### Computed minimum optical phonon frequencies of crystals of space group I4/mmm

This table gives the minimum optical phonon frequencies of 10 crystals of space group I4/mmm. The values come from SevenNet-0 calculations run in SevenNet. The mean atomic mass is not a result of the calculations. It follows from the formula.

```
crystal   mean atomic mass (u)  min. optical phonon at Γ (cm⁻¹)
Mg2ZnO3                   27.0                              153
CoNi2Pd                   70.7                              141
Fe2CoPt                   91.4                              104
ScGa2Ni2                  60.4                               63
Mg2ScPO2                  26.1                              −40
Ni5Au3                   110.5                              −50
NbPb2O4                   81.6                              −96
HgPb2F6                   81.0                             −101
Ba3SeO2                   87.2                             −107
Ge2SnO3                   52.0                             −295
```

The highest minimum optical phonon frequency in the table belongs to Mg2ZnO3, at 153 cm⁻¹. The lowest belongs to Ge2SnO3, at −295 cm⁻¹. In this table, the mean atomic mass does not follow the minimum optical phonon frequency in any clear way. Imaginary phonon frequencies are listed here as negative values. Where one occurs, the structure is not stable in this form.